The 8 films with (10-10) faces in the table below were treated with HSE06@PBE in GPAW 26.7.0, and their calculated minimum direct gap, electron affinity and ionisation energy are listed. The structures were not relaxed in this step but had already been optimised with r2SCAN.

| crystal | crystal structure | film | minimum direct gap (eV) | electron affinity (eV) | ionisation energy (eV) |
|---|---|---|---|---|---|
| SiGe(10-10) | P6_3mc | 13.6 Å, H-capped | 1.3 | 3.4 | 4.7 |
| MgS(10-10) | P6_3mc | 10.4 Å | 1.5 | 3.5 | 5.0 |
| Ga6SbAs5(10-10) | P31m | 12.1 Å | 1.6 | 3.6 | 5.2 |
| ZnS(10-10) | P6_3mc | 4.4 Å | 1.8 | 3.9 | 5.7 |
| NaLaTe2(10-10) | R-3m | 4.0 Å | 1.9 | 3.1 | 4.8 |
| AlAs(10-10) | wurtzite | 10.5 Å | 2.4 | 3.5 | 5.7 |
| AlInO3(10-10) | P6_3/mmc | 8.5 Å | 3.1 | 3.9 | 7.0 |
| Al2GaB3N6(10-10) | P31m | 4.3 Å | 3.3 | 2.6 | 5.9 |

The ionisation energy and the minimum direct gap broadly increase together across the table. Ga6SbAs5(10-10) and NaLaTe2(10-10) depart from this pattern: with 5.2 eV against 4.8 eV, Ga6SbAs5(10-10) has the higher ionisation energy, yet its minimum direct gap of 1.6 eV is smaller than the 1.9 eV found for NaLaTe2(10-10). Averaged over the 3 crystals that contain aluminium, the ionisation energy is 6.2 eV. For the other crystals the mean is 5.1 eV.